Summary of band gaps in crystals of space group Pm

The table lists the band gaps of 8 crystals of space group Pm, calculated with r2SCAN in VASP. Geometries were relaxed with rev-vdW-DF2 before the runs reported here. Unlike the other columns, the mean atomic mass follows directly from the formula.

```
crystal	mean atomic mass (u)	band gap (eV)
ReMo3TeSe2S5	76.7	0.00
Ge3SnTe2Se2	93.7	0.00
ZrPtTe2S2	100.9	0.00
Ta2W2Te7Se	141.8	0.00
Ge2BiSb3Te8	124.3	0.23
MoTeSe	100.8	0.76
W2Mo2Te7Se	127.6	0.87
SnPb3O4	100.5	1.95
```

No clear link between band gap and mean atomic mass appears in these data.